This table collects calculated ionisation energy, electron affinity and minimum direct gap for 8 sheets that contain tellurium. The calculations used PBE and were carried out in Quantum ESPRESSO. Geometries come from a prior relaxation with PBEsol.

```
crystal   ionisation energy (eV)  electron affinity (eV)  minimum direct gap (eV)
MoTeSe                      4.96                   3.749                     1.23
SnBi2Te4                    5.02                   4.265                     0.92
BiSbTe3                     5.11                   4.312                     1.04
Sc2GeTe4                    5.26                   4.487                     1.13
PbBi2Te4                    5.36                   4.301                     1.26
Bi2Te2Se                    5.37                   4.478                     1.25
Bi4Te3S3                    5.46                   4.980                     0.78
SrBi2Te4                    5.55                   4.320                     1.39
```

- Bi4Te3S3 shows the largest electron affinity in the table (4.980 eV). The smallest electron affinity belongs to MoTeSe (3.749 eV).
- As a rule, the electron affinity rises as the ionisation energy rises, although individual crystals deviate.
- The tendency does not hold for SrBi2Te4 and Sc2GeTe4. Although SrBi2Te4 has a higher ionisation energy (5.55 eV against 5.26 eV), its electron affinity is smaller (4.320 eV against 4.487 eV).